Bulk modulus and minimum optical phonon frequency of crystals that contain iron

Calculations with MEAM, run in LAMMPS, supplied the bulk modulus and minimum optical phonon frequency of the 8 crystals that contain iron collected in the table below.

```
crystal	bulk modulus (GPa)	min. optical phonon at Γ (cm⁻¹)
FeCoNi6 (Fm-3m)	188.67	141.28
MnFeNi6 (Pmm2)	178.42	140.47
FeCoNi (C2/m)	201.90	117.65
FeCo2Ni2 (I4/mmm)	218.62	117.40
FeCo8Ni3 (P-31m)	210.76	107.17
FePd3 (Pmmm)	172.27	101.89
FePd3 (Pmmn)	170.64	88.21
Fe4CoNi (Amm2)	189.78	67.16
```

The bulk modulus spans a range from 170.64 GPa for FePd3 (Pmmn) up to 218.62 GPa for FeCo2Ni2. No consistent relation between the bulk modulus and the minimum optical phonon frequency emerges from these values. With a bulk modulus of 188.67 GPa for FeCoNi6 and 189.78 GPa for Fe4CoNi, the two crystals are nearly matched, but their minimum optical phonon frequency is not, at 141.28 cm⁻¹ and 67.16 cm⁻¹. Averaged over the 5 crystals that contain cobalt, the bulk modulus comes to 201.95 GPa. The remaining crystals average 173.78 GPa.